**Maximum zone-centre phonon frequency without LO shift, effective electron mass, minimum direct gap and Young's modulus of crystals of space group P-3m1**

The table covers 9 crystals of space group P-3m1. Their maximum zone-centre phonon frequency without LO shift, effective electron mass, minimum direct gap and Young's modulus were not measured but calculated, using r2SCAN as implemented in the unnamed plane-wave code.

| crystal | max. phonon at Γ, no LO shift (cm⁻¹) | electron mass (mₑ) | minimum direct gap (eV) | Young's modulus (GPa) |
|---|---|---|---|---|
| Ag3IBr2 | 125 | 0.21 | 1.4 | 30 |
| Ag3Br2Cl | 168 | 0.24 | 1.6 | 27 |
| Ba2SrF6 | 324 | 0.51 | 7.3 | 72 |
| SrCa2F6 | 401 | 0.55 | 7.9 | 102 |
| YSc2N3 | 635 | 0.22 | 1.1 | 353 |
| Sc5InN6 | 662 | 0.39 | 1.7 | 359 |
| AlGa2InO6 | 704 | 0.27 | 2.9 | 214 |
| ScGaCu2O4 | 753 | 0.50 | 2.1 | 146 |
| Mg2GeO4 | 802 | 0.40 | 4.3 | 172 |

A higher maximum zone-centre phonon frequency without LO shift tended to go with a higher Young's modulus in this table. Not every pair followed it. ScGaCu2O4 had a higher maximum zone-centre phonon frequency without LO shift than YSc2N3 (753 cm⁻¹ against 635 cm⁻¹), but a Young's modulus of 146 GPa, which was lower than the 353 GPa of YSc2N3. Another exception was found for Mg2GeO4, which had a higher maximum zone-centre phonon frequency without LO shift than Sc5InN6 (802 cm⁻¹ and 662 cm⁻¹) but a Young's modulus that was lower (172 GPa and 359 GPa). The 3 crystals that contain scandium averaged 286 GPa in Young's modulus, while all other crystals averaged 103 GPa.